**Density and mean nearest-neighbour distance of crystals of space group P2/m**

We calculated the density and mean nearest-neighbour distance of 8 crystals of space group P2/m with rev-vdW-DF2. The calculations were run in CP2K 2026.2. The results are in the table. The mean atomic mass is not a calculated result. It follows from the formula.

| crystal | density (g/cm³) | mean atomic mass (u) | mean nearest-neighbour distance (Å) |
|---|---|---|---|
| InAu2PdSn4 | 9.1 | 136 | 2.7989 |
| ZrHfTe2Se2 | 6.6 | 114 | 2.7610 |
| PtWTe4 | 9.0 | 148 | 2.7441 |
| Zr2HfSnS8 | 4.5 | 61 | 2.5585 |
| PtWSe4 | 8.7 | 116 | 2.5500 |
| PtWS4 | 7.4 | 85 | 2.4110 |
| Sc2AlInN4 | 5.4 | 36 | 2.1902 |
| Sc2AlGaN4 | 4.9 | 30 | 2.1387 |

In most cases, a higher mean atomic mass goes with a larger mean nearest-neighbour distance. There may be exceptions. Compare PtWTe4 with InAu2PdSn4. The mean atomic mass is higher for PtWTe4 (148 u) than for InAu2PdSn4 (136 u). But the mean nearest-neighbour distance of PtWTe4 (2.7441 Å) is smaller than that of InAu2PdSn4 (2.7989 Å).